### Minimum direct gap and formation energy for a set of crystals of space group P1 that contain selenium

PBEsol calculations in VASP 6.6.1 give the minimum direct gap and formation energy of the 12 crystals of space group P1 that contain selenium listed here. The mean atomic mass needs no calculation beyond the formula.

```
crystal,minimum direct gap (eV),formation energy (eV/atom),mean atomic mass (u)
SiGeSeS3,2.11,-0.46,46
Ge2PbTe2Se,0.58,-0.20,114
ScAlGa4In2Se12,0.84,-0.63,76
ZnBe2Cd3Se6,1.26,-0.62,75
Zr3HfSe8,0.60,-1.26,90
SiSeS,2.59,-0.53,46
Si3GeP4SeO,1.11,-0.44,38
GePbSeS3,0.67,-0.14,76
GeSnSeS3,1.73,-0.31,61
Ge2SnTe2Se,0.33,-0.19,100
AlGaIn2Se6,0.77,-0.57,80
Li4H4SeSO10,4.29,-1.57,15
```

In most cases, the crystals with the larger minimum direct gap have the lower mean atomic mass. Exceptions exist. For GeSnSeS3, the minimum direct gap is 1.73 eV and the mean atomic mass 61 u, for Si3GeP4SeO they are 1.11 eV and 38 u, so the minimum direct gap of GeSnSeS3 is larger while its mean atomic mass is higher. The 5 crystals that contain sulfur have a mean minimum direct gap of 2.28 eV, the others one of 0.78 eV.